This brief covers 11 elemental crystals. The shear modulus and density of states near the Fermi level in the table come from my PW91 calculations in SIESTA.

```
crystal        shear modulus (GPa)  DOS within 0.2 eV of the Fermi level (states/eV per atom)
Ir (fcc)                       204                                                       0.97
Ti (fcc)                        34                                                       1.72
Nb (bcc)                        22                                                       1.55
Li (bcc)                         4                                                       0.47
In (bcc)                         2                                                       0.50
Zr (P6/mmm)                     45                                                       0.98
Co (fcc)                       100                                                       1.16
Pd (P6_3/mmc)                   40                                                       2.25
Ti (P6/mmm)                     63                                                       0.97
Mn (bcc)                        50                                                       2.00
Ni (fcc)                        99                                                       1.67
```

Ir has the highest shear modulus here (204 GPa), while In has the lowest (2 GPa). I find no clear link between the shear modulus and the density of states near the Fermi level for these crystals.